Results for crystals of space group Cmmm: longitudinal speed of sound and minimum optical phonon frequency

The following values of longitudinal speed of sound and minimum optical phonon frequency were obtained from PET-OMat-S calculations in UPET for 9 crystals of space group Cmmm.

```
crystal,longitudinal speed of sound (km/s),min. optical phonon at Γ (cm⁻¹)
Fe9Pt2Ge,4.1,44.41
W2TeS6O3,5.5,-110.53
VGeO4,8.5,134.30
AlInCo4B4,6.3,103.22
VPbO4,6.0,93.38
Y3TiN4,7.7,61.69
MnAu5,3.1,56.35
Ir3RuO8,6.3,160.65
Fe7Co,5.5,55.63
```

As a general tendency, the longitudinal speed of sound is higher where the minimum optical phonon frequency is higher. One exception concerns MnAu5 and W2TeS6O3. The minimum optical phonon frequency is higher for MnAu5 (56.35 cm⁻¹) than for W2TeS6O3 (-110.53 cm⁻¹), while the longitudinal speed of sound of MnAu5, at 3.1 km/s, is lower than that of W2TeS6O3, at 5.5 km/s.

The minimum optical phonon frequency is highest for Ir3RuO8, at 160.65 cm⁻¹, and lowest for W2TeS6O3, at -110.53 cm⁻¹. For MnAu5 and Fe7Co, the minimum optical phonon frequency is nearly equal (56.35 cm⁻¹ and 55.63 cm⁻¹), while the longitudinal speed of sound differs markedly (3.1 km/s and 5.5 km/s). The table reports phonon frequencies, with imaginary frequencies written as negative values. An imaginary frequency signifies that this form of the structure is not stable.